The following data cover 14 point defects in crystals that contain titanium. For each crystal they give the density of states near the Fermi level and outward shift of the neighbours, calculated with rev-vdW-DF2 in VASP 6.6.1.

```
crystal	crystal structure	defect	DOS within 0.4 eV of the Fermi level (states/eV per atom)	mean outward shift of neighbours (Å)
TiMoTe4	P-6m2	Mo vacancy, cell of 23 atoms	0.732	-0.06
TiMoTe2S2	P3m1	Ti-on-Mo antisite, cell of 24 atoms	0.655	-0.01
TiTe2	CdI2 type	Ti vacancy, cell of 26 atoms	0.545	-0.05
ZrTiSe2S2	P-3m1	Se vacancy, cell of 23 atoms	0.528	0.02
TiSnTe2Se2	Pm	Sn-on-Ti antisite, cell of 24 atoms	0.505	0.20
TiWMo2Te8	P3m1	Ti-on-Mo antisite (site 1 of 2), cell of 36 atoms	0.461	0.02
HfTiSe2S2	Pm	S vacancy (next to 1 Hf and 2 Ti), cell of 23 atoms	0.425	0.37
TiWMoS6	P3m1	W vacancy, cell of 35 atoms	0.404	0.03
TiPtSe2S2	P-3m1	S-on-Pt antisite, cell of 24 atoms	0.404	0.04
Hf2TiSe6	C2/m	Se vacancy (next to 1 Hf and 2 Ti), cell of 26 atoms	0.402	0.35
TiMo3S8	P-6m2	Mo vacancy (site 1 of 2), cell of 35 atoms	0.369	0.06
TiMoTe2Se2	P3m1	Ti vacancy, cell of 23 atoms	0.327	0.05
TiSn2Se6	C2/m	Se vacancy (next to 3 Sn), cell of 26 atoms	0.324	0.27
TiMoSe2S2	P3m1	S vacancy (next to 3 Ti), cell of 23 atoms	0.278	0.26
```

Across the table, the density of states near the Fermi level is highest for the Mo vacancy in TiMoTe4 and lowest for the S vacancy in TiMoSe2S2. The two values are 0.732 states/eV per atom and 0.278 states/eV per atom. Crystals with a higher density of states near the Fermi level tend to have a smaller outward shift of the neighbours. A counterexample is found in the S vacancy in HfTiSe2S2 and the Ti vacancy in TiMoTe2Se2. With 0.425 states/eV per atom against 0.327 states/eV per atom, the S vacancy in HfTiSe2S2 has the higher density of states near the Fermi level. With 0.37 Å against 0.05 Å, its outward shift of the neighbours is still larger than that of the Ti vacancy in TiMoTe2Se2. Crystals that contain tellurium number 6 in this table. Their mean density of states near the Fermi level is 0.537 states/eV per atom, compared with 0.392 states/eV per atom for the others. The Ti vacancy in TiMoTe2Se2 and the Se vacancy in TiSn2Se6 have nearly the same density of states near the Fermi level, 0.327 states/eV per atom and 0.324 states/eV per atom. Their outward shifts of the neighbours differ clearly, at 0.05 Å and 0.27 Å.